This table holds the calculated density and volume per atom of 6 crystals of the CdI2 type. The calculations were done in the unnamed code at the r2SCAN level. The mean atomic mass in the table is not a calculated result. It follows directly from the formula.

```
crystal,mean atomic mass (u),density (g/cm³),volume per atom (Å³)
Ta2C,124.6,15.0,13.81
SiTe2,94.4,5.3,29.52
MgI2,92.7,4.5,34.04
SnSe2,92.2,5.5,27.80
SnS2,60.9,4.1,24.40
SnO2,50.2,6.0,13.97
```

Ta2C has the highest density of all entries (15.0 g/cm³), while SnS2 has the lowest (4.1 g/cm³). Crystals with a larger volume per atom mostly have a lower density. An exception: SiTe2 has a volume per atom of 29.52 Å³ and SnS2 one of 24.40 Å³, so the volume per atom of SiTe2 is larger. Even so, the density of SiTe2 (5.3 g/cm³) is higher than that of SnS2 (4.1 g/cm³). Heavier atoms make SiTe2 the denser of the two. Its mean atomic mass is 94.4 u, while that of SnS2 is 60.9 u, and this more than offsets the larger volume per atom of SiTe2. Ta2C has a volume per atom of 13.81 Å³ and SnO2 one of 13.97 Å³, nearly the same. The density, however, comes out as 15.0 g/cm³ for Ta2C and 6.0 g/cm³ for SnO2. The series SnO2 6.0 g/cm³, SnS2 4.1 g/cm³, SnSe2 5.5 g/cm³ shows no steady trend in the density as the element moves down the group.